# Crystals that contain oxygen: elastic constant C33 and maximum zone-centre phonon frequency without LO shift

The table lists the elastic constant C33 and maximum zone-centre phonon frequency without LO shift of 10 crystals that contain oxygen, which we calculate with PBEsol in the unnamed plane-wave code.

```
crystal             C33 (GPa)  max. phonon at Γ, no LO shift (cm⁻¹)
Li2WGeO6 (P4/m)           474                                 888.1
SrZrTi2O6 (P4/mmm)        377                                 817.9
TiRuPb2O6 (P4/mmm)        320                                 683.1
LiTaO3 (R3c)              271                                 903.4
MgSnO3 (R-3)              227                                 615.1
SrPbO2 (P-3m1)            209                                 455.4
LuScO3 (R-3c)             156                                 618.6
SrZrO2 (R3m)               99                                 531.2
Pb3BPO3 (P6_3/mmc)         44                                1185.4
ScBiO4 (I-4)               16                                 787.1
```

- Across the table, the elastic constant C33 does not follow the maximum zone-centre phonon frequency without LO shift in any clear way.
- The maximum zone-centre phonon frequency without LO shift ranges from 455.4 cm⁻¹ for SrPbO2 to 1185.4 cm⁻¹ for Pb3BPO3.
- The mean maximum zone-centre phonon frequency without LO shift is 601.5 cm⁻¹ among the 3 crystals that contain strontium and 811.5 cm⁻¹ among the others.